The table lists the defect formation energy and maximum atomic spin moment of 7 germanium vacancies, all calculated with PBE in SIESTA 5.4.2.

\begin{tabular}{lrrrr}
\hline
crystal & crystal structure & defect & defect formation energy (eV) & max. spin moment of an atom (μB) \\
\hline
FeCu2GeS4 & I-42m & Ge vacancy, cell of 31 atoms & 1.779 & 3.15 \\
SiGe5N8 & Pm & Ge vacancy (site 2 of 5), cell of 27 atoms & 7.977 & 1.00 \\
ZrHfGe2O8 & I-4 & Ge vacancy (site 1 of 2), cell of 23 atoms & 9.919 & 0.72 \\
Mg2SiGeO6 & R3 & Ge vacancy, cell of 39 atoms & 9.576 & 0.58 \\
Si7Ge2Sn & R3m & Ge vacancy (next to 4 Si), cell of 29 atoms & 2.907 & 0.02 \\
Si3Ge3N8 & Imm2 & Ge vacancy (4-fold site), cell of 27 atoms & 7.253 & 0.00 \\
SiGe11 & Cm & Ge vacancy (site 2 of 11), cell of 23 atoms & 2.101 & 0.00 \\
\hline
\end{tabular}

Sorting by maximum atomic spin moment leaves the defect formation energy without a recognisable pattern.